## Crystals of three elements: density and mean nearest-neighbour distance

I calculated the density and mean nearest-neighbour distance of 15 crystals of three elements with PBEsol0, using VASP, and the values are collected in the table below. Keep in mind that the mean atomic mass is not a computed result. It is fixed by the composition.

```
crystal  structure  mean atomic mass (u)  density (g/cm³)  mean nearest-neighbour distance (Å)
GaTlSe2     I4/mcm                   108            7.085                                 2.61
In6AsN5       P31m                    69            6.922                                 2.17
CaPbF4      P4/mmm                    54            5.963                                 2.41
Mg2CdO3     I4/mmm                    35            5.446                                 2.09
MgZnO2      P4/mmm                    30            5.415                                 2.10
B4As3N       P-43m                    35            5.225                                 1.82
B2AsN        P-4m2                    28            4.943                                 1.76
Mg2ZnO3     I4/mmm                    27            4.850                                 2.09
Ga3InP4      P-43m                    56            4.422                                 2.38
B4AsN3       P-43m                    20            4.407                                 1.68
MgCd3S4      P-43m                    61            4.237                                 2.47
CaSiAs2      I-42d                    55            3.868                                 2.47
MgSiAs2      I-42d                    51            3.673                                 2.40
MgCdS2       P-4m2                    50            3.566                                 2.46
Mg3CdS4      P-43m                    39            2.855                                 2.45
```

Where the mean nearest-neighbour distance is larger, the mean atomic mass is mostly higher as well. An exception I noticed is MgCdS2: its mean nearest-neighbour distance of 2.46 Å is above the 2.17 Å of In6AsN5, but its mean atomic mass, 50 u, is lower than the 69 u I get for In6AsN5. Mg3CdS4 is another exception: its mean nearest-neighbour distance is larger than that of Ga3InP4 (2.45 Å against 2.38 Å), yet its mean atomic mass is lower (39 u against 56 u). The mean nearest-neighbour distance ranges from 1.68 Å for B4AsN3 up to 2.61 Å for GaTlSe2.